# The densities of states near the Fermi level of crystals of space group I4_1/amd

For 8 crystals of space group I4_1/amd, we calculated the densities of states near the Fermi level with WC in FLEUR, and the results are listed in the table. Keep in mind that the structures were not relaxed with the same method: the relaxation was done with PBE. The mean atomic mass follows from the formula of each crystal and was not calculated.

```json
[
  {"crystal": "AlAg", "mean atomic mass (u)": 67.43, "DOS within 0.2 eV of the Fermi level (states/eV per atom)": 0.35},
  {"crystal": "Si", "mean atomic mass (u)": 28.09, "DOS within 0.2 eV of the Fermi level (states/eV per atom)": 0.37},
  {"crystal": "Sn", "mean atomic mass (u)": 118.71, "DOS within 0.2 eV of the Fermi level (states/eV per atom)": 0.51},
  {"crystal": "AlSb", "mean atomic mass (u)": 74.37, "DOS within 0.2 eV of the Fermi level (states/eV per atom)": 0.53},
  {"crystal": "TiAl", "mean atomic mass (u)": 37.42, "DOS within 0.2 eV of the Fermi level (states/eV per atom)": 0.56},
  {"crystal": "NbAl", "mean atomic mass (u)": 59.94, "DOS within 0.2 eV of the Fermi level (states/eV per atom)": 0.57},
  {"crystal": "Tl2Ru", "mean atomic mass (u)": 169.94, "DOS within 0.2 eV of the Fermi level (states/eV per atom)": 0.67},
  {"crystal": "NaCeO2", "mean atomic mass (u)": 48.78, "DOS within 0.2 eV of the Fermi level (states/eV per atom)": 1.03}
]
```

The mean atomic mass and the density of states near the Fermi level of these crystals do not follow each other in any clear way. Of all the crystals listed, NaCeO2 has the highest density of states near the Fermi level (1.03 states/eV per atom) and AlAg the lowest (0.35 states/eV per atom).